For 14 crystals of 5 elements, we calculated the density and mean nearest-neighbour distance with PET-OMat-S, running UPET. Here is what came out. Unlike the other columns, the mean atomic mass comes straight from the formula rather than from the calculations.

```
crystal        structure  mean atomic mass (u)  density (g/cm³)  mean nearest-neighbour distance (Å)
CuAgHgGeTe4         Ama2                 119.4             6.28                                 2.64
LiCdAgSiSe4          I-4                  71.4             4.66                                 2.43
NiCuAg2Au4Sn4       C2/m                 133.4            11.19                                 2.74
MnCoNi4Pt2Mo8     I4/mmm                  94.2            11.42                                 2.63
Al5Ga2InAs2N6       Imm2                  38.9             4.57                                 2.01
VPb2Se2ClO8         P2_1                  56.2             5.62                                 1.93
In6Sb2As2PN           Cm                  93.9             5.50                                 2.53
Cs3Rb2KBr3Cl3       Cmm2                  79.6             3.62                                 3.55
ScGeSbTe2Se2       I-4m2                  93.2             5.41                                 2.83
TiZnCu2Se2S2        Aem2                  57.8             4.59                                 2.32
Al2Ga2SbAs2P        Aem2                  62.0             4.22                                 2.47
SrCaTiSnO6           I-4                  39.0             5.14                                 2.10
Sc6Al4GaInN12        P-1                  30.4             4.81                                 2.13
Sn6Pb2Te2Se5S         Pm                 113.0             6.26                                 2.80
```

Where the mean atomic mass is higher, the mean nearest-neighbour distance is usually larger too. CuAgHgGeTe4 and Cs3Rb2KBr3Cl3 go against this. The mean atomic mass of CuAgHgGeTe4 is higher (119.4 u versus 79.6 u), but its mean nearest-neighbour distance, 2.64 Å, is smaller than the 3.55 Å of Cs3Rb2KBr3Cl3. A further exception is VPb2Se2ClO8 compared with Sc6Al4GaInN12. Although the mean atomic mass of VPb2Se2ClO8 is higher (56.2 u versus 30.4 u), its mean nearest-neighbour distance is smaller (1.93 Å versus 2.13 Å). Cs3Rb2KBr3Cl3 comes out on top for mean nearest-neighbour distance with 3.55 Å, while VPb2Se2ClO8 sits at the bottom with 1.93 Å.